Results for films that contain aluminium: work function and density of states near the Fermi level

We calculated the work function and density of states near the Fermi level of 12 films that contain aluminium with PBEsol in VASP 6.6.1. The table reports the results.

| crystal | crystal structure | film | work function (eV) | DOS within 0.2 eV of the Fermi level (states/eV per atom) |
|---|---|---|---|---|
| AlCoNi(11-20) | P3m1 | 3.9 Å | 4.29 | 1.30 |
| AlFe2Rh(110) | – | 8 Å, Rh at the surface | 4.69 | 1.09 |
| MgSc2Al(110) | Heusler | 9.7 Å | 4.08 | 0.97 |
| MnAlPt(11-20) | P6_3/mmc | 4.3 Å | 4.79 | 0.92 |
| Al3CoNi2(010) | P2_1/m | 4.0 Å | 4.82 | 0.82 |
| Ta2AlCu(110) | Pmmm | 9.2 Å | 4.69 | 0.80 |
| Al2CoIr(110) | Heusler | 6.2 Å | 4.97 | 0.73 |
| Al2Ru(10-10) | CdI2 type | 9.9 Å | 4.35 | 0.61 |
| AlCuAg2(100) | I-4m2 | 3.8 Å | 4.42 | 0.43 |
| Al4Ag(100) | C2/m | 4.1 Å | 4.06 | 0.41 |
| AlGaAu(110) | P4mm | 12.9 Å | 4.66 | 0.32 |
| Al5As3P2(11-20) | – | 9 Å, P at the surface | 5.20 | 0.28 |

The work function is largest for Al5As3P2(11-20) (5.20 eV). It is smallest for Al4Ag(100) (4.06 eV). No clear trend links the work function to the density of states near the Fermi level here.